### Crystals that contain scandium: bulk modulus and minimum direct gap

This section treats 9 crystals that contain scandium. The table gives their bulk modulus and minimum direct gap, each computed with PBEsol in the unnamed plane-wave code.

```
crystal	structure	bulk modulus (GPa)	minimum direct gap (eV)
Lu2ScAlO6	C2/m	183.0	3.849
Y2ScAlO6	C2/m	181.0	4.246
ScAlIn2O6	C2/m	179.1	1.608
La2ScAlO6	C2/m	178.8	4.062
Sc2AlGaN4	I-4	166.7	2.826
ScGa3C3	P6_3/mmc	164.5	1.539
La2ScInO6	P2_1/c	160.1	3.690
ScIn3C3	P6_3/mmc	125.1	0.435
LiScRhSb	F-43m	119.0	1.289
```

Among these crystals, Lu2ScAlO6 has the highest bulk modulus, 183.0 GPa, and LiScRhSb the lowest, 119.0 GPa. The table shows a general tendency for the minimum direct gap to rise as the bulk modulus rises.

One exception concerns ScAlIn2O6 and La2ScInO6: ScAlIn2O6 has the higher bulk modulus, 179.1 GPa compared with 160.1 GPa, but its minimum direct gap, 1.608 eV, is smaller than the 3.690 eV of La2ScInO6. For Y2ScAlO6 the bulk modulus is 181.0 GPa, for ScAlIn2O6 it is 179.1 GPa, almost the same. The minimum direct gap, in contrast, differs clearly: 4.246 eV and 1.608 eV.